Estimated Vickers hardness, elastic constant C13 and mean nearest-neighbour distance for a set of crystals of space group P3m1 that contain phosphorus

This table gives the estimated Vickers hardness, elastic constant C13 and mean nearest-neighbour distance of 11 crystals of space group P3m1 that contain phosphorus. The figures were calculated, using PET-MAD-S 1.6 within UPET.

| crystal | estimated Vickers hardness (GPa) | C13 (GPa) | mean nearest-neighbour distance (Å) |
|---|---|---|---|
| B3P2N | 22.1 | 68 | 1.77 |
| Al5BP2N4 | 14.1 | 84 | 1.89 |
| Al6PN5 | 13.7 | 97 | 1.92 |
| Al2GaP2N | 8.7 | 55 | 2.15 |
| InBAsP | 7.2 | 41 | 2.15 |
| AlGa5As2P4 | 6.9 | 27 | 2.35 |
| In3P2N | 5.2 | 48 | 2.36 |
| Al6SbAs3P2 | 5.8 | 33 | 2.44 |
| AlIn5P6 | 4.9 | 35 | 2.50 |
| Al3In3Sb4P2 | 3.9 | 30 | 2.57 |
| Al3In3Sb5P | 3.7 | 29 | 2.67 |

The mean nearest-neighbour distance ranges from 1.77 Å for B3P2N up to 2.67 Å for Al3In3Sb5P. As a general trend, a crystal with a larger mean nearest-neighbour distance tends to have a lower estimated Vickers hardness. The trend does not hold for Al6SbAs3P2 and In3P2N. Although the mean nearest-neighbour distance of Al6SbAs3P2 is larger (2.44 Å against 2.36 Å), its estimated Vickers hardness of 5.8 GPa is higher than the 5.2 GPa of In3P2N. Whether all of these crystals can be made is not something these calculations reveal, and some exist only on paper.